### The density of states near the Fermi level and work function of films that contain copper

The calculations cover 6 films that contain copper. They were run with r2SCAN+D3(BJ) in GPAW. The table collects the resulting density of states near the Fermi level and work function. The crystal structures were relaxed beforehand with PBEsol.

```json
[
  {"crystal": "CuF2(010)", "crystal structure": "P2_1/c", "film": "11.6 Å", "DOS within 0.2 eV of the Fermi level (states/eV per atom)": 0.682, "work function (eV)": 7.360},
  {"crystal": "Cu3Se2(100)", "crystal structure": "P-42_1m", "film": "6.2 Å", "DOS within 0.2 eV of the Fermi level (states/eV per atom)": 0.679, "work function (eV)": 5.527},
  {"crystal": "AlCu(001)", "crystal structure": "–", "film": "7 Å, Al at the surface", "DOS within 0.2 eV of the Fermi level (states/eV per atom)": 0.464, "work function (eV)": 4.496},
  {"crystal": "Al2Cu(001)", "crystal structure": "Immm", "film": "16.6 Å", "DOS within 0.2 eV of the Fermi level (states/eV per atom)": 0.304, "work function (eV)": 4.240},
  {"crystal": "CuSn(001)", "crystal structure": "–", "film": "7 Å, Sn at the surface", "DOS within 0.2 eV of the Fermi level (states/eV per atom)": 0.276, "work function (eV)": 3.811},
  {"crystal": "Al5Cu7Sn2(11-20)", "crystal structure": "–", "film": "10 Å, Sn at the surface", "DOS within 0.2 eV of the Fermi level (states/eV per atom)": 0.201, "work function (eV)": 4.417}
]
```

Crystals with a higher density of states near the Fermi level mostly have a larger work function as well. This is a tendency, not a strict rule. Compare Al2Cu(001) with Al5Cu7Sn2(11-20). The density of states near the Fermi level of Al2Cu(001) is higher, 0.304 states/eV per atom against 0.201 states/eV per atom. But the work function of Al2Cu(001) is smaller, 4.240 eV against 4.417 eV.

CuF2(010) and Cu3Se2(100) have nearly the same density of states near the Fermi level: 0.682 states/eV per atom and 0.679 states/eV per atom. Their work function differs clearly: 7.360 eV against 5.527 eV. Split the table into two groups. The 3 crystals that contain aluminium average 0.323 states/eV per atom in density of states near the Fermi level. The rest average 0.546 states/eV per atom.